For 11 crystals of space group P1, density, formation energy and volume per atom were calculated with PBE, using VASP. The results are tabulated below.

| crystal | density (g/cm³) | formation energy (eV/atom) | volume per atom (Å³) |
|---|---|---|---|
| PdPt3Bi3Sb5 | 10.8 | -0.348 | 24.6 |
| In4As2PN | 5.5 | -0.044 | 24.9 |
| Ga5Sb3AsP | 5.1 | -0.227 | 26.6 |
| Ga7Sb3As2P2 | 5.0 | -0.255 | 25.3 |
| Zn4TeSeS2 | 4.8 | -0.654 | 23.2 |
| ScAgTeS | 4.5 | -0.876 | 28.9 |
| AlGa3Sb2P6 | 4.1 | -0.165 | 22.2 |
| Si8GeSnC10 | 4.0 | -0.068 | 11.2 |
| Si5GeSn2 | 3.8 | 0.122 | 24.4 |
| Si10GeSnC8 | 3.7 | 0.225 | 12.9 |
| Si3GeC2S2O2 | 2.8 | -0.668 | 16.7 |

- The largest volume per atom in the table belongs to ScAgTeS (28.9 Å³), the smallest to Si8GeSnC10 (11.2 Å³).
- Crystals with a larger volume per atom mostly have a higher density as well.
- An exception: ScAgTeS has a larger volume per atom than PdPt3Bi3Sb5 (28.9 Å³, 24.6 Å³), while its density of 4.5 g/cm³ is lower than the 10.8 g/cm³ of PdPt3Bi3Sb5.
- Comparing Si5GeSn2 with AlGa3Sb2P6 gives a further exception. With 24.4 Å³, the volume per atom of Si5GeSn2 is larger than the 22.2 Å³ of AlGa3Sb2P6, but the density of Si5GeSn2 is lower: 3.8 g/cm³ versus 4.1 g/cm³.
- For reference: density equals mean atomic mass over volume per atom. Mass in u over volume in Å³, times 1.6605, yields g/cm³.
- The 3 crystals that contain carbon have a mean volume per atom of 13.6 Å³. The others average 25.0 Å³.
- With volume per atom of 24.6 Å³ and 24.9 Å³, PdPt3Bi3Sb5 and In4As2PN are near twins in that respect. In density they differ: 10.8 g/cm³ and 5.5 g/cm³.